## Crystals of space group Pmn2_1 compared by formation energy and band gap

For 8 crystals of space group Pmn2_1, formation energy and band gap were computed using PBE in GPAW 26.7.0, and the results are collected below. Mean atomic masses come from the formulas, not from the calculations.

<table>
<tr><th>crystal</th><th>mean atomic mass (u)</th><th>formation energy (eV/atom)</th><th>band gap (eV)</th></tr>
<tr><td>WSnO5</td><td>54.65</td><td>−1.78</td><td>0.90</td></tr>
<tr><td>Ni3O2F4</td><td>31.56</td><td>−1.26</td><td>0.00</td></tr>
<tr><td>ZnGeO2</td><td>42.50</td><td>−1.14</td><td>1.76</td></tr>
<tr><td>Ti2NiIrGe2</td><td>81.98</td><td>−0.68</td><td>0.00</td></tr>
<tr><td>GaNi2As</td><td>65.51</td><td>−0.34</td><td>0.00</td></tr>
<tr><td>CuAg2Sn</td><td>99.50</td><td>0.03</td><td>0.00</td></tr>
<tr><td>OsSnTe</td><td>145.51</td><td>0.03</td><td>0.51</td></tr>
<tr><td>Si3Sn</td><td>50.74</td><td>0.11</td><td>0.24</td></tr>
</table>

The 3 crystals that contain oxygen have a mean band gap of 0.89 eV. The others average 0.15 eV. Within this set, the formation energy cannot be read off from the band gap.